The table lists 6 point defects in crystals that contain indium with their maximum atomic spin moment and maximum gap near the Fermi level. All values were calculated with PBE+D3(BJ) in CP2K. Before these calculations, the structures had been relaxed with PBE.

| crystal | crystal structure | defect | max. spin moment of an atom (μB) | max. gap near the Fermi level (eV) |
|---|---|---|---|---|
| AlIn3N4 | Pm | In vacancy (site 2 of 3), cell of 31 atoms | 0.8 | 0.22 |
| ZnIn4CdO8 | F-43m | Zn-on-In antisite, cell of 28 atoms | 0.2 | 0.66 |
| ZnIn2O4 | spinel | Zn-on-In antisite, cell of 28 atoms | 0.1 | 0.83 |
| In2Ge2O7 | C2/m | Pb-doped, cell of 33 atoms | 0.3 | 1.15 |
| Zn2Al3InO8 | Cm | Au-doped, cell of 28 atoms | 0.4 | 1.20 |
| Al2GaInO6 | R3 | In vacancy, cell of 39 atoms | 0.6 | 2.60 |

The data give no clear trend between the maximum gap near the Fermi level and the maximum atomic spin moment. The largest maximum atomic spin moment belongs to the In vacancy in AlIn3N4, at 0.8 μB. The smallest belongs to the Zn-on-In antisite in ZnIn2O4, at 0.1 μB. The mean maximum atomic spin moment is 0.6 μB for the 3 crystals that contain aluminium, and 0.2 μB for the others.